Computed density, Poisson's ratio and elastic constant C12 for crystals that contain magnesium

Below are 9 crystals that contain magnesium with their density, Poisson's ratio and elastic constant C12, calculated with MACE-MPA-0 using MACE.

```json
[
  {"crystal": "MgSnN2", "structure": "R3m", "density (g/cm³)": 4.857, "Poisson's ratio": 0.3086, "C12 (GPa)": 91.7},
  {"crystal": "Mg3Pd3P4", "structure": "P-43m", "density (g/cm³)": 4.419, "Poisson's ratio": 0.3750, "C12 (GPa)": 72.8},
  {"crystal": "MgTi4CdO8", "structure": "F-43m", "density (g/cm³)": 4.626, "Poisson's ratio": 0.3951, "C12 (GPa)": 136.6},
  {"crystal": "BaMgC2O6", "structure": "R-3m", "density (g/cm³)": 3.662, "Poisson's ratio": 0.2954, "C12 (GPa)": 64.5},
  {"crystal": "MgSc2Si2O8", "structure": "P-3c1", "density (g/cm³)": 2.849, "Poisson's ratio": 0.3679, "C12 (GPa)": 68.9},
  {"crystal": "MgGa3", "structure": "Cu3Au type", "density (g/cm³)": 5.185, "Poisson's ratio": 0.3929, "C12 (GPa)": 39.6},
  {"crystal": "Mg4Se3S", "structure": "Pm-3m", "density (g/cm³)": 3.785, "Poisson's ratio": 0.2193, "C12 (GPa)": 35.5},
  {"crystal": "Mg4VN4", "structure": "P-43m", "density (g/cm³)": 3.062, "Poisson's ratio": 0.2453, "C12 (GPa)": 67.3},
  {"crystal": "MgHgPb2As4", "structure": "I-4", "density (g/cm³)": 6.403, "Poisson's ratio": 0.4016, "C12 (GPa)": 38.4}
]
```

There is a clear tendency here. Where the Poisson's ratio is higher, the density is usually higher too. MgSc2Si2O8 and Mg4Se3S go against this. MgSc2Si2O8 has the higher Poisson's ratio (0.3679 against 0.2193), yet its density is lower (2.849 g/cm³ against 3.785 g/cm³). MgTi4CdO8 and MgHgPb2As4 have nearly the same Poisson's ratio (0.3951 and 0.4016) but clearly different density (4.626 g/cm³ and 6.403 g/cm³). The range of density runs from 2.849 g/cm³ for MgSc2Si2O8 up to 6.403 g/cm³ for MgHgPb2As4.